Calculated net spin moment per atom, density of states near the Fermi level and degree of spin polarisation near the Fermi level for crystals of space group P2/m that contain nitrogen

Below are net spin moment per atom, density of states near the Fermi level and degree of spin polarisation near the Fermi level of 9 crystals of space group P2/m that contain nitrogen. All values were calculated with PBE using Quantum ESPRESSO.

| crystal | net moment per atom (μB) | DOS within 0.2 eV of the Fermi level (states/eV per atom) | degree of spin polarisation (%) |
|---|---|---|---|
| HfCr2AlN4 | 0.6 | 0.178 | 71.8 |
| HfTiCr2N4 | 0.5 | 0.257 | 67.4 |
| ZrHfCr2N4 | 0.5 | 0.232 | 77.7 |
| FeMo3N4 | 0.4 | 0.592 | 0.5 |
| MnMo3N4 | 0.2 | 0.575 | 1.6 |
| Hf2TiVN4 | 0.2 | 0.390 | 0.5 |
| Hf2TiCrN4 | 0.1 | 0.415 | 13.3 |
| HfTi2VN4 | 0.1 | 0.432 | 4.8 |
| NbCrMo2N4 | 0.1 | 0.534 | 1.8 |

Of all entries, FeMo3N4 reaches the highest density of states near the Fermi level (0.592 states/eV per atom), while HfCr2AlN4 has the lowest (0.178 states/eV per atom). Crystals with a higher degree of spin polarisation near the Fermi level mostly have a lower density of states near the Fermi level.

The trend breaks for NbCrMo2N4 and Hf2TiVN4. Although the degree of spin polarisation near the Fermi level of NbCrMo2N4 is higher, at 1.8 % against 0.5 %, its density of states near the Fermi level of 0.534 states/eV per atom is higher than the 0.390 states/eV per atom of Hf2TiVN4. Mean density of states near the Fermi level: 0.567 states/eV per atom for the 3 entries that contain molybdenum, 0.317 states/eV per atom for the rest.